Below are the calculated outward shift of the neighbours and maximum shift of a host atom of 12 arsenic vacancies. All values were obtained with GFN1-xTB in tblite.

```
crystal    crystal structure                                                               defect  mean outward shift of neighbours (Å)  max. shift of a host atom (Å)
In4SbAs2P                R3m                           As vacancy (site 2 of 2), cell of 31 atoms                                -0.543                            0.8
AlGa4As5                 R3m                           As vacancy (site 2 of 5), cell of 29 atoms                                -0.338                            0.8
Ga2AsP                 P-4m2  As vacancy, +1% biaxial strain in the (001) plane, cell of 31 atoms                                -0.404                            0.5
Al2GaAs3                  Cm                           As vacancy (site 3 of 6), cell of 35 atoms                                -0.310                            0.7
Al4GaAs5                Imm2                 As vacancy (next to 2 Al and 2 Ga), cell of 29 atoms                                -0.335                            0.9
Al5Ga2As7                 C2                           As vacancy (site 2 of 4), cell of 27 atoms                                -0.484                            0.9
In2AsP                    Pm                           As vacancy (site 2 of 3), cell of 23 atoms                                -0.445                            0.9
InAs             zinc blende                                         As vacancy, cell of 31 atoms                                -0.616                            0.6
GaAlAs2                  R3m                          As vacancy (next to 4 Ga), cell of 31 atoms                                -0.418                            0.8
AlGa6As7                 R3m                           As vacancy (site 6 of 7), cell of 41 atoms                                -0.324                            0.7
Ga4As3P                I-42m                           As vacancy (site 2 of 2), cell of 31 atoms                                -0.183                            0.7
AlGa2As3                Imm2                 As vacancy (next to 1 Al and 3 Ga), cell of 29 atoms                                -0.337                            0.8
```

At -0.183 Å, the outward shift of the neighbours of the As vacancy in Ga4As3P is the largest in the set. That of the As vacancy in InAs, -0.616 Å, is the smallest. No consistent relation between the outward shift of the neighbours and the maximum shift of a host atom is apparent here. The 3 crystals that contain indium have a mean outward shift of the neighbours of -0.535 Å, the others one of -0.348 Å.